Density, longitudinal speed of sound and bulk modulus of crystals that contain carbon

The table lists the density, longitudinal speed of sound and bulk modulus of 9 crystals that contain carbon. All values were calculated with PET-OMAD-S+D3(BJ) in UPET.

| crystal | density (g/cm³) | longitudinal speed of sound (km/s) | bulk modulus (GPa) |
|---|---|---|---|
| TiSiC2 (P6_3mc) | 3.645 | 8.9 | 187.21 |
| TiSi3C4 (P3m1) | 3.470 | 10.0 | 201.51 |
| Si4SnC5 (R3m) | 4.317 | 9.5 | 199.33 |
| HfSiC2 (P6_3mc) | 7.477 | 5.8 | 176.24 |
| Ge3C5 (Cm) | 5.701 | 8.5 | 207.36 |
| HfSi7C8 (Pm) | 4.527 | 9.1 | 204.97 |
| ZrSiC2 (P6_3mc) | 4.598 | 7.2 | 166.07 |
| ZrSi7C8 (Pm) | 3.677 | 10.0 | 203.13 |
| Si4GeC5 (R3m) | 3.888 | 10.6 | 212.72 |

There is a trend in the table. Crystals with a higher density tend to have a lower longitudinal speed of sound. Si4SnC5 and TiSiC2 go against this trend. The density of Si4SnC5 is higher (4.317 g/cm³ against 3.645 g/cm³). But its longitudinal speed of sound is higher (9.5 km/s against 8.9 km/s). Of all the crystals, Si4GeC5 has the highest longitudinal speed of sound (10.6 km/s). HfSiC2 has the lowest longitudinal speed of sound (5.8 km/s).